### Calculated Young's modulus and Debye temperature of crystals of space group Immm that contain oxygen

Below are the Young's modulus and Debye temperature of 6 crystals of space group Immm that contain oxygen. These were computed, not measured. We used PBE as run in the unnamed code.

```json
[
  {"crystal": "Li2Ag2SO", "Young's modulus (GPa)": 26.41, "elastic Debye temperature (K)": 190.44},
  {"crystal": "Zr3HfO8", "Young's modulus (GPa)": 245.02, "elastic Debye temperature (K)": 553.41},
  {"crystal": "Zr2HfO6", "Young's modulus (GPa)": 276.87, "elastic Debye temperature (K)": 557.31},
  {"crystal": "GeSnO4", "Young's modulus (GPa)": 239.52, "elastic Debye temperature (K)": 571.26},
  {"crystal": "TiVW2O8", "Young's modulus (GPa)": 294.85, "elastic Debye temperature (K)": 585.34},
  {"crystal": "Si3SnO8", "Young's modulus (GPa)": 353.76, "elastic Debye temperature (K)": 841.16}
]
```

We saw a tendency in the table. Where the Debye temperature was higher, the Young's modulus was mostly higher too. GeSnO4 went against this. Its Debye temperature was higher than that of Zr3HfO8 (571.26 K against 553.41 K). Yet its Young's modulus was lower: 239.52 GPa against 245.02 GPa. Si3SnO8 had the highest Young's modulus in the table, 353.76 GPa. Li2Ag2SO had the lowest, 26.41 GPa.